Calculations with PBE in VASP yielded the maximum shift of a host atom, outward shift of the neighbours, defect formation energy and density of states near the Fermi level of 12 point defects in crystals that contain lithium, which are listed below.

```json
[
  {"crystal": "NaLiAg6", "crystal structure": "C2/m", "defect": "Ag-on-Na antisite, cell of 32 atoms", "max. shift of a host atom (Å)": 0.050, "mean outward shift of neighbours (Å)": 0.0, "defect formation energy (eV)": 0.0, "DOS within 0.4 eV of the Fermi level (states/eV per atom)": 0.3},
  {"crystal": "LiMg2Pt", "crystal structure": "R-3m", "defect": "Mg-on-Li antisite, +2% biaxial strain in the (111) plane, cell of 32 atoms", "max. shift of a host atom (Å)": 0.079, "mean outward shift of neighbours (Å)": 0.1, "defect formation energy (eV)": 0.4, "DOS within 0.4 eV of the Fermi level (states/eV per atom)": 0.4},
  {"crystal": "LiAl2Rh", "crystal structure": "I4/mmm", "defect": "Al-on-Li antisite, +2% biaxial strain in the (001) plane, cell of 32 atoms", "max. shift of a host atom (Å)": 0.084, "mean outward shift of neighbours (Å)": 0.0, "defect formation energy (eV)": 0.9, "DOS within 0.4 eV of the Fermi level (states/eV per atom)": 0.4},
  {"crystal": "Li2Zn", "crystal structure": "R3m", "defect": "Li vacancy (site 2 of 2), cell of 26 atoms", "max. shift of a host atom (Å)": 0.084, "mean outward shift of neighbours (Å)": 0.0, "defect formation energy (eV)": 0.6, "DOS within 0.4 eV of the Fermi level (states/eV per atom)": 0.4},
  {"crystal": "LiIn2Pt", "crystal structure": "Heusler", "defect": "Li-on-In antisite, cell of 32 atoms", "max. shift of a host atom (Å)": 0.086, "mean outward shift of neighbours (Å)": 0.0, "defect formation energy (eV)": -0.6, "DOS within 0.4 eV of the Fermi level (states/eV per atom)": 0.3},
  {"crystal": "Li2CuS2", "crystal structure": "P-4m2", "defect": "Cu-on-Li antisite (site 1 of 2), −1.5% biaxial strain in the (001) plane, cell of 30 atoms", "max. shift of a host atom (Å)": 0.106, "mean outward shift of neighbours (Å)": -0.1, "defect formation energy (eV)": 1.6, "DOS within 0.4 eV of the Fermi level (states/eV per atom)": 0.5},
  {"crystal": "LiZn2Ru", "crystal structure": "Heusler", "defect": "Zn vacancy, cell of 31 atoms", "max. shift of a host atom (Å)": 0.150, "mean outward shift of neighbours (Å)": -0.1, "defect formation energy (eV)": 2.1, "DOS within 0.4 eV of the Fermi level (states/eV per atom)": 0.6},
  {"crystal": "LiAlAg2", "crystal structure": "Heusler", "defect": "Ag vacancy, cell of 31 atoms", "max. shift of a host atom (Å)": 0.154, "mean outward shift of neighbours (Å)": -0.1, "defect formation energy (eV)": 0.9, "DOS within 0.4 eV of the Fermi level (states/eV per atom)": 0.3},
  {"crystal": "LiCu2P2", "crystal structure": "I4/mmm", "defect": "Cu-on-P antisite, cell of 25 atoms", "max. shift of a host atom (Å)": 0.165, "mean outward shift of neighbours (Å)": 0.1, "defect formation energy (eV)": 1.2, "DOS within 0.4 eV of the Fermi level (states/eV per atom)": 0.3},
  {"crystal": "KLiTi4O8", "crystal structure": "F-43m", "defect": "O vacancy (3-fold site), cell of 27 atoms", "max. shift of a host atom (Å)": 0.571, "mean outward shift of neighbours (Å)": 0.2, "defect formation energy (eV)": 4.3, "DOS within 0.4 eV of the Fermi level (states/eV per atom)": 0.5},
  {"crystal": "Li2PtSb", "crystal structure": "F-43m", "defect": "Sb vacancy, cell of 31 atoms", "max. shift of a host atom (Å)": 0.899, "mean outward shift of neighbours (Å)": -0.4, "defect formation energy (eV)": 1.5, "DOS within 0.4 eV of the Fermi level (states/eV per atom)": 0.3},
  {"crystal": "LiNbSO", "crystal structure": "Pmm2", "defect": "S vacancy, cell of 31 atoms", "max. shift of a host atom (Å)": 1.305, "mean outward shift of neighbours (Å)": -0.4, "defect formation energy (eV)": 1.9, "DOS within 0.4 eV of the Fermi level (states/eV per atom)": 0.2}
]
```

The maximum shift of a host atom tends to be larger where the defect formation energy is higher, although the trend is not strict. An exception is the Zn vacancy in LiZn2Ru: its defect formation energy (2.1 eV) is higher than that of the Sb vacancy in Li2PtSb (1.5 eV), yet its maximum shift of a host atom (0.150 Å) is smaller than that of the Sb vacancy in Li2PtSb (0.899 Å). The defect formation energy ranges from -0.6 eV for the Li-on-In antisite in LiIn2Pt to 4.3 eV for the O vacancy in KLiTi4O8. Defect energies are reported for neutral defects, with the pure elements as the reservoirs for the exchanged atoms.